Here we look at 13 crystals of three elements. For each one, the table gives the Fermi velocity, maximum atomic spin moment and degree of spin polarisation near the Fermi level, calculated with LDA (VWN) using FLEUR. The crystal structures used here were relaxed beforehand with a different method, PBE.

| crystal | mean Fermi velocity (×10⁵ m/s) | max. spin moment of an atom (μB) | degree of spin polarisation (%) |
|---|---|---|---|
| MnInNi2 (Heusler) | 4.550 | 3.4 | 32.97 |
| MnNi2Sn (Heusler) | 4.262 | 3.4 | 27.40 |
| In2CoNi (P4/mmm) | 3.906 | 0.7 | 21.96 |
| Al2CoNi (P4/mmm) | 3.510 | 0.2 | 4.65 |
| Ti2MnFe (P4/mmm) | 3.167 | 0.3 | 14.03 |
| MnCo2Pd (P4mm) | 2.809 | 3.4 | 41.54 |
| MnAuIr2 (Pmm2) | 2.615 | 3.2 | 2.63 |
| MnFeNi2 (Pmmm) | 2.560 | 3.1 | 27.07 |
| Ni2PdPt (P2/m) | 2.452 | 0.8 | 67.91 |
| MgFeCo2 (Heusler) | 2.439 | 2.6 | 47.57 |
| Mn2ZnCu (P4/mmm) | 2.378 | 3.1 | 60.59 |
| CoNiPd (P-6m2) | 2.025 | 1.9 | 79.12 |
| TbInAu2 (Heusler) | 1.469 | 5.8 | 81.86 |

The crystal with the highest Fermi velocity is MnInNi2 (4.550 ×10⁵ m/s), and the one with the lowest Fermi velocity is TbInAu2 (1.469 ×10⁵ m/s). In this table, a higher Fermi velocity mostly comes with a lower degree of spin polarisation near the Fermi level. We should read this as a tendency, since not every pair of crystals follows it. One exception is given by MnInNi2 and MnAuIr2, with values of Fermi velocity of 4.550 ×10⁵ m/s and 2.615 ×10⁵ m/s and values of degree of spin polarisation near the Fermi level of 32.97 % and 2.63 %. Here the crystal with the higher Fermi velocity, MnInNi2, has the higher degree of spin polarisation near the Fermi level. The 7 crystals that contain nickel have a mean Fermi velocity of 3.324 ×10⁵ m/s, while the rest have a mean of 2.480 ×10⁵ m/s.